## Mean nearest-neighbour distance and band gap of crystals of three elements from calculation

Using VASP, we computed the mean nearest-neighbour distance and band gap of 8 crystals of three elements at the SCAN+rVV10 level. The results are listed in the table. The mean atomic mass is included for reference and is fixed by the formula, independent of the calculations.

| crystal | structure | mean atomic mass (u) | mean nearest-neighbour distance (Å) | band gap (eV) |
|---|---|---|---|---|
| GaInTe3 | Cmc2_1 | 113.5 | 2.68 | 0.6 |
| GaInS3 | Cmc2_1 | 56.1 | 2.33 | 2.2 |
| ZrTiO4 | Pmma | 33.8 | 1.98 | 2.5 |
| Pt3Te4Se2 | R3 | 139.3 | 2.60 | 0.0 |
| Al2GaP3 | Imm2 | 36.1 | 2.36 | 1.9 |
| GaAu5P | P4/mmm | 155.1 | 2.65 | 0.0 |
| CdCN2 | R-3m | 38.1 | 1.51 | 2.7 |
| NaNbO3 | P4mm | 32.8 | 2.02 | 2.2 |

For the majority of entries, a crystal whose mean nearest-neighbour distance is larger than that of another has a smaller band gap. Comparing GaInTe3 and Pt3Te4Se2 shows a deviation from this behaviour, since GaInTe3 combines a larger mean nearest-neighbour distance (2.68 Å against 2.60 Å) with a band gap that is larger (0.6 eV against 0.0 eV). With a mean nearest-neighbour distance of 2.68 Å, GaInTe3 stands at the upper end of the range, while CdCN2, at 1.51 Å, marks the lower end.